Using SevenNet and SevenNet-l3i5+D3(BJ), we calculated the outward shift of the neighbours and defect formation energy for 14 point defects in crystals that contain scandium, and the table shows the results.

```
crystal,crystal structure,defect,mean outward shift of neighbours (Å),defect formation energy (eV)
Sc3GaN4,P-43m,"Sc vacancy, cell of 31 atoms",0.232,9.326
Y3Sc4InN8,Pmmm,"Y vacancy (site 2 of 3), cell of 31 atoms",0.082,8.373
YSc3In2N6,Pmm2,"Sc vacancy (site 3 of 3), cell of 23 atoms",0.190,7.526
Sc2Al2InN5,R3m,"Al vacancy (site 1 of 2), cell of 39 atoms",0.135,6.965
ScGaInN3,Imm2,"Ga vacancy, −2.4% biaxial strain in the (001) plane, cell of 29 atoms",0.316,6.736
LaSc2BiO6,R3,"O vacancy (3-fold site), cell of 29 atoms",0.142,5.527
ScGa3O6,Cm,"O vacancy (next to 2 Ga and 1 Sc), cell of 29 atoms",-0.076,5.185
YScInN3,Pmmm,"In vacancy (site 2 of 2), cell of 23 atoms",0.096,4.886
Sc2Ga2SiO8,C2/m,"Ga-on-Sc antisite, cell of 39 atoms",-0.111,3.760
Sc2Al3InN6,Cm,"N vacancy (next to 2 Al, 2 In and 2 Sc), cell of 35 atoms",-0.053,2.567
Sc3Al2GaN6,R3,"Ga-on-Sc antisite, cell of 24 atoms",-0.116,2.151
ScInN2,P4/mmm,"N vacancy (next to 4 In and 2 Sc), cell of 31 atoms",-0.020,1.603
ScSb3Te4Se2,Pm,"Sb-on-Te antisite (site 1 of 4), cell of 30 atoms",-0.102,0.582
ScZnInO4,R3m,"Sc-on-Zn antisite, cell of 28 atoms",-0.007,-4.253
```

No crystal in the table exceeds the outward shift of the neighbours of the Ga vacancy in ScGaInN3, at 0.316 Å, and none falls below that of the Ga-on-Sc antisite in Sc3Al2GaN6, at -0.116 Å. Crystals with a higher defect formation energy tend to have a larger outward shift of the neighbours as well, though not in every case.

The Ga-on-Sc antisite in Sc2Ga2SiO8 and the Sc-on-Zn antisite in ScZnInO4 go against this trend. The Ga-on-Sc antisite in Sc2Ga2SiO8 has the higher defect formation energy (3.760 eV against -4.253 eV), yet its outward shift of the neighbours is smaller, at -0.111 Å against -0.007 Å. The same thing happens with the Y vacancy in Y3Sc4InN8 and the Ga vacancy in ScGaInN3. With 8.373 eV, the Y vacancy in Y3Sc4InN8 has the higher defect formation energy of the two (the Ga vacancy in ScGaInN3 has 6.736 eV), and still its outward shift of the neighbours is smaller, at 0.082 Å against 0.316 Å for the Ga vacancy in ScGaInN3. Averaged over the 9 crystals that contain nitrogen, the outward shift of the neighbours is 0.096 Å. Averaged over all the others, it is -0.031 Å. These are neutral defects, and any atom added or removed is exchanged with its pure element.